Films with (010) faces: electron affinity and ionisation energy

For 9 films with (010) faces, I computed the electron affinity and ionisation energy with GPAW at the LDA level, and the results are collected in the following table. The geometry of each crystal comes from a prior relaxation with PBE.

```json
[
  {"crystal": "HfVSi4(010)", "crystal structure": "Amm2", "film": "7.1 Å", "electron affinity (eV)": 4.7, "ionisation energy (eV)": 4.78},
  {"crystal": "Nb2Se3(010)", "crystal structure": "P2_1/m", "film": "5.2 Å", "electron affinity (eV)": 4.7, "ionisation energy (eV)": 5.02},
  {"crystal": "Si4GeC(010)", "crystal structure": "Cm", "film": "7.2 Å", "electron affinity (eV)": 5.0, "ionisation energy (eV)": 5.08},
  {"crystal": "TaNbAsP(010)", "crystal structure": "Imm2", "film": "3.4 Å", "electron affinity (eV)": 5.0, "ionisation energy (eV)": 5.11},
  {"crystal": "Ga4As3P(010)", "crystal structure": "Cm", "film": "8.0 Å", "electron affinity (eV)": 4.1, "ionisation energy (eV)": 5.20},
  {"crystal": "AlGa2As2P(010)", "crystal structure": "Imm2", "film": "6.0 Å", "electron affinity (eV)": 5.1, "ionisation energy (eV)": 5.53},
  {"crystal": "Al4GaAsP4(010)", "crystal structure": "Cm", "film": "3.9 Å", "electron affinity (eV)": 4.0, "ionisation energy (eV)": 6.04},
  {"crystal": "SiO2(010)", "crystal structure": "Cc", "film": "13.2 Å", "electron affinity (eV)": 5.3, "ionisation energy (eV)": 6.88},
  {"crystal": "HfO2(010)", "crystal structure": "Pca2_1", "film": "15.1 Å", "electron affinity (eV)": 4.1, "ionisation energy (eV)": 7.47}
]
```

Of the crystals in the table, HfO2(010) has the highest ionisation energy (7.47 eV) and HfVSi4(010) the lowest (4.78 eV). No clear trend links the ionisation energies in the table to the electron affinities.